# Results for point defects in crystals that contain nitrogen: defect formation energy and maximum atomic spin moment

Calculations with HSE06 in the unnamed plane-wave code gave the defect formation energy and maximum atomic spin moment shown below for 7 point defects in crystals that contain nitrogen.

```
crystal       crystal structure                                     defect  defect formation energy (eV)  max. spin moment of an atom (μB)
SrN6                       Fddd  N vacancy (2-fold site), cell of 55 atoms                           0.5                               0.2
ZnN6                         C2  N vacancy (site 8 of 8), cell of 41 atoms                           0.3                               0.2
PdN2O6                        –         N vacancy, sheet, cell of 35 atoms                           2.1                               0.3
Y2CN2O2                P6_3/mmc                C vacancy, cell of 41 atoms                           3.6                               0.4
LiH3C3N3ClO3                R3m                H vacancy, cell of 27 atoms                           3.1                               0.5
HC2N3                    Cmc2_1                H vacancy, cell of 47 atoms                           2.4                               0.5
SiGe4SnN8                   I-4               Ge vacancy, cell of 27 atoms                           8.3                               0.7
```

The extremes of defect formation energy are 8.3 eV for the Ge vacancy in SiGe4SnN8 and 0.3 eV for the N vacancy in ZnN6. Most crystals with a higher defect formation energy also show a larger maximum atomic spin moment. The C vacancy in Y2CN2O2 departs from the tendency relative to the H vacancy in HC2N3: a higher defect formation energy (3.6 eV against 2.4 eV) with a smaller maximum atomic spin moment (0.4 μB against 0.5 μB).

Defect energies are for neutral defects, with atoms exchanged with the pure elements.